**Crystals of space group P3m1 that contain nitrogen: minimum direct gaps**

For 11 crystals of space group P3m1 that contain nitrogen, the minimum direct gaps below were calculated with RPBE in GPAW. Structure relaxation was done separately, with PBE. Mean atomic masses are taken from the formula and were not calculated.

| crystal | mean atomic mass (u) | minimum direct gap (eV) |
|---|---|---|
| Ga5In3N8 | 50.32 | 0.27 |
| Al3Ga2In3N8 | 42.31 | 0.57 |
| AlGaInN3 | 42.26 | 0.62 |
| Al5InN6 | 27.81 | 1.41 |
| Y2Al3BN6 | 29.47 | 1.80 |
| Y3Al3Ga2N8 | 37.45 | 1.94 |
| YAl5N6 | 25.65 | 2.71 |
| Al3Ga2BN6 | 26.27 | 2.92 |
| Al5GaN6 | 24.06 | 3.41 |
| AlGaB2N4 | 21.79 | 3.70 |
| Al5BN6 | 19.15 | 4.02 |

The minimum direct gap is largest for Al5BN6 (4.02 eV) and smallest for Ga5In3N8 (0.27 eV). Where the mean atomic mass is higher, the minimum direct gap is mostly smaller. Compare Y3Al3Ga2N8 and Al5InN6: the mean atomic mass is 37.45 u against 27.81 u, the minimum direct gap 1.94 eV against 1.41 eV, so Y3Al3Ga2N8 combines a higher mean atomic mass with a minimum direct gap that is larger. The minimum direct gap averages 0.72 eV over the 4 crystals that contain indium and 2.93 eV over all others.